We calculated the band gap, formation energy and lattice parameter c of 9 crystals of space group I-42d with AM05. The calculations used VASP 6.6.1. The table gives the results. The mean atomic mass follows directly from the composition. It is not computed.

```
crystal,band gap (eV),formation energy (eV/atom),c (Å),mean atomic mass (u)
CdPbAs2,0.00,0.05,12.425,117
SiPbAs2,0.00,0.04,8.041,96
CdGeAs2,0.00,-0.07,11.372,84
CdSnAs2,0.00,-0.11,12.042,95
CdSiAs2,0.61,-0.11,10.999,73
GaAuTe2,0.00,-0.20,12.287,130
GaAgTe2,0.29,-0.25,12.181,108
Ga2GeSe,0.34,-0.27,11.582,73
KGaTe2,1.43,-0.64,9.525,91
```

For formation energy, CdPbAs2 stands at the top with 0.05 eV/atom. KGaTe2 stands at the bottom with −0.64 eV/atom. The band gap largely runs against the formation energy. Crystals with a higher formation energy mostly show a smaller band gap. An exception is CdSiAs2. Its formation energy of −0.11 eV/atom is higher than the −0.25 eV/atom of GaAgTe2. Its band gap of 0.61 eV is larger than the 0.29 eV of GaAgTe2. On average, the formation energy is −0.34 eV/atom for the 4 crystals that contain gallium. For the rest, it is −0.04 eV/atom. Along CdSiAs2 −0.11 eV/atom, CdGeAs2 −0.07 eV/atom, CdSnAs2 −0.11 eV/atom, CdPbAs2 0.05 eV/atom, the formation energy changes direction. The series differs in one element, which moves down its group.